For 12 point defects in crystals that contain scandium, GPAW calculations at the PBE level give the distance to the site's neighbours and change in volume per atom shown below.

```
crystal     crystal structure                                              defect  mean distance to neighbours (Å)  change in volume (%)
ScAl2             cubic Laves                                              25% Hf                             3.16                -1.349
ScPt3              Cu3Au type                                            16.7% Li                             2.82                -1.129
ScRh3B                  Pm-3m                                              25% Ti                             2.86                -0.914
YSc2InN4                I-4m2                          Sn-doped, cell of 32 atoms                             2.35                 0.301
ScFe2             cubic Laves                          Zr-doped, cell of 24 atoms                             2.93                 0.388
RbScO2               P6_3/mmc  12.5% Ca, −4.5% biaxial strain in the (0001) plane                             2.26                 0.727
ScAl5N6                   R32                                             8.33% C                             2.07                 1.427
Sc2MnSe4             I4_1/amd                          Sb-doped, cell of 28 atoms                             2.73                 2.585
Na2LiSc3S6               P2/m                          Sb-doped, cell of 24 atoms                             2.76                 2.597
YSc4N5                   C2/m                           S-doped, cell of 30 atoms                             2.46                 3.054
ScNbB4                   Pmmm                           S-doped, cell of 24 atoms                             1.98                 3.073
Sc3PO7                    R3m                                             14.3% F                             1.73                 5.278
```

Distance to the site's neighbours ranges from 1.73 Å for Sc3PO7 with 14.3% F to 3.16 Å for ScAl2 with 25% Hf. Crystals with a larger distance to the site's neighbours mostly have a smaller change in volume per atom. Compare Sb-doped Na2LiSc3S6 with Sn-doped YSc2InN4. With 2.76 Å, Sb-doped Na2LiSc3S6 has the larger distance to the site's neighbours (against 2.35 Å), yet its change in volume per atom of 2.597 % is larger than the 0.301 % of Sn-doped YSc2InN4. A further exception is S-doped YSc4N5 against ScAl5N6 with 8.33% C: its distance to the site's neighbours is larger (2.46 Å against 2.07 Å), but its change in volume per atom is larger (3.054 % against 1.427 %).